On the distance to the site's neighbours and maximum gap near the Fermi level of point defects in crystals that contain gallium

In this section we turn to 16 point defects in crystals that contain gallium, whose distance to the site's neighbours and maximum gap near the Fermi level were calculated with LDA using VASP 6.6.1 and are set out in the table below.

```
crystal     crystal structure                                            defect  mean distance to neighbours (Å)  max. gap near the Fermi level (eV)
AlGa2AsP2                P3m1                                          12.5% Sn                            2.555                               0.429
GaAlSb2                   R3m                        Zn-doped, cell of 28 atoms                            2.589                               0.432
AlGa5AsP5                  Pm                                            10% Pb                            2.620                               0.465
Ga2AsP                    R3m                         S-doped, cell of 32 atoms                            2.430                               0.621
Al4Ga2As5P               P3m1                        Si-doped, cell of 36 atoms                            2.401                               0.658
Ga5AsP4                   R3m                        Ge-doped, cell of 30 atoms                            2.386                               0.711
Ga6As5P                  P3m1                        Be-doped, cell of 36 atoms                            2.225                               0.763
Al4GaAs5                 Imm2                                            10% Ge                            2.428                               0.895
GaN                    Cmc2_1  25% C, +1.2% biaxial strain in the (11-20) plane                            1.978                               0.980
GaAlP2                   P3m1                        Si-doped, cell of 36 atoms                            2.365                               1.036
AlGa4P5                   R3m                        As-doped, cell of 30 atoms                            2.409                               1.401
MgScGaO4                  R3m                        Pb-doped, cell of 28 atoms                            2.154                               1.576
GaInO3               P6_3/mmc                        Zn-doped, cell of 30 atoms                            2.085                               1.656
MgGa2O4                spinel                        Bi-doped, cell of 28 atoms                            2.196                               2.093
Mg2AlGa3O8               Imm2                        Ge-doped, cell of 28 atoms                            2.012                               2.594
Al5Ga3N8                   Cm                        Zn-doped, cell of 32 atoms                            1.979                               3.240
```

Comparing the maximum gap near the Fermi level with the distance to the site's neighbours, one finds that a larger maximum gap near the Fermi level goes with a smaller distance to the site's neighbours in most of the table. The tendency does not hold everywhere. Compared with GaN with 25% C, Bi-doped MgGa2O4 has the larger maximum gap near the Fermi level (2.093 eV against 0.980 eV) but a distance to the site's neighbours that is larger, 2.196 Å against 1.978 Å.

The largest maximum gap near the Fermi level in the table belongs to Zn-doped Al5Ga3N8 and the smallest to AlGa2AsP2 with 12.5% Sn, the two values being 3.240 eV and 0.429 eV. Among the 3 crystals that contain magnesium, the maximum gap near the Fermi level is 2.088 eV on average, while the remaining crystals give a mean of 1.022 eV.